### Calculated change in volume per atom, distance to the site's neighbours and substitution energy of antimony-doped crystals

This memo reports the change in volume per atom, distance to the site's neighbours and substitution energy of 9 antimony-doped crystals. All values were calculated with PBEsol using Quantum ESPRESSO 7.5.

```
crystal     crystal structure                      defect  change in volume (%)  mean distance to neighbours (Å)  substitution energy (eV)
Si3N4                    P31c  Sb-doped, cell of 28 atoms                 4.780                            2.032                     6.692
ZrSO                    P2_13  Sb-doped, cell of 24 atoms                 2.277                            3.039                     4.144
Si3Ge3N8                   Cc  Sb-doped, cell of 28 atoms                 3.210                            2.049                     3.655
Cd2SeS                   P3m1  Sb-doped, cell of 36 atoms                 1.048                            2.728                     2.215
CrO2                 P4_2/mnm  Sb-doped, cell of 24 atoms                 3.900                            1.978                     1.864
Hf3Ru3As2P                P-6  Sb-doped, cell of 27 atoms                 1.808                            2.687                     1.152
CdCu2SnSe4              I-42m  Sb-doped, cell of 32 atoms                 0.766                            2.674                     1.090
Rh2As            antifluorite  Sb-doped, cell of 24 atoms                 2.074                            2.556                     0.683
HgTe              zinc blende  Sb-doped, cell of 32 atoms                −0.474                            2.718                     0.662
```

In general, crystals with a larger distance to the site's neighbours have a smaller change in volume per atom, although the relation is not strict. One exception is Sb-doped ZrSO, compared with Sb-doped CdCu2SnSe4. Although the distance to the site's neighbours of Sb-doped ZrSO is larger (3.039 Å against 2.674 Å), its change in volume per atom (2.277 %) is larger than that of Sb-doped CdCu2SnSe4 (0.766 %). Of the crystals in the table, Sb-doped ZrSO has the largest distance to the site's neighbours, at 3.039 Å, and Sb-doped CrO2 has the smallest, at 1.978 Å. Despite closely similar values of distance to the site's neighbours (2.687 Å for Sb-doped Hf3Ru3As2P, 2.718 Å for Sb-doped HgTe), the change in volume per atom is 1.808 % for Sb-doped Hf3Ru3As2P and −0.474 % for Sb-doped HgTe.

Defect energies are stated for neutral defects, with atoms exchanged with the pure elements.